# Computed density and lattice parameter a in crystals of space group P-6m2 that contain germanium

We calculated the density and lattice parameter a of 11 crystals of space group P-6m2 that contain germanium with GFN1-xTB in tblite 0.8.0 and give the results in the table. Unlike the other columns, the mean atomic mass comes from the formula, not from the calculations.

| crystal | density (g/cm³) | mean atomic mass (u) | a (Å) |
|---|---|---|---|
| SiGe | 3.6 | 50.36 | 4.0181 |
| GeC11 | 2.7 | 17.06 | 2.6941 |
| Ge3Sn | 5.3 | 84.15 | 4.2237 |
| SiGe3 | 4.3 | 61.49 | 4.0492 |
| SiGe2 | 4.1 | 57.78 | 4.0387 |
| GeSn | 5.6 | 95.67 | 4.3070 |
| Si2GeSn | 4.2 | 61.88 | 4.0782 |
| Ge3C | 5.1 | 57.48 | 3.7490 |
| GeC7 | 2.8 | 19.59 | 2.7777 |
| GeC3 | 3.2 | 27.17 | 2.9745 |
| Ge2Sn | 5.4 | 87.99 | 4.2329 |

Crystals with a larger lattice parameter a mostly have a higher mean atomic mass as well, though not in every case. SiGe and Ge3C go the other way. Although the lattice parameter a of SiGe is larger (4.0181 Å versus 3.7490 Å), its mean atomic mass of 50.36 u is lower than the 57.48 u found for Ge3C. No crystal here has a lattice parameter a above that of GeSn, which is 4.3070 Å, and none has one below that of GeC11, which is 2.6941 Å.